Net spin moment per atom and formation energy in a set of crystals of space group Pnnm

This table gives calculated values of the net spin moment per atom and formation energy for 10 crystals of space group Pnnm, with every calculation done in VASP at the PBE+U level.

```
crystal      net moment per atom (μB)  formation energy (eV/atom)
GdW4Si2                           1.0                      -0.085
GdFe2Ru2Ge2                       0.5                      -0.348
Ca2GdIn2P4                        0.8                      -0.812
Gd3Ag2P4                          2.3                      -0.913
K2Fe6O7                           0.0                      -1.480
MnCr2Ge2O6                        0.3                      -1.767
K3YNi2O6                          0.0                      -1.787
Na2LiVO3                          0.0                      -1.948
MgNi2B2O6                         0.0                      -2.333
K3MnB2O6                          0.3                      -2.373
```

In most cases, the crystals with a larger net spin moment per atom are also the ones whose formation energy is higher, so the two properties tend to rise together. K3MnB2O6 does not follow this trend, however: its net spin moment per atom is larger than that of K2Fe6O7 (0.3 μB against 0.0 μB), yet its formation energy, -2.373 eV/atom, is lower than the -1.480 eV/atom of K2Fe6O7. Among the 4 crystals that contain gadolinium, the net spin moment per atom averages 1.1 μB, whereas the other crystals average 0.1 μB.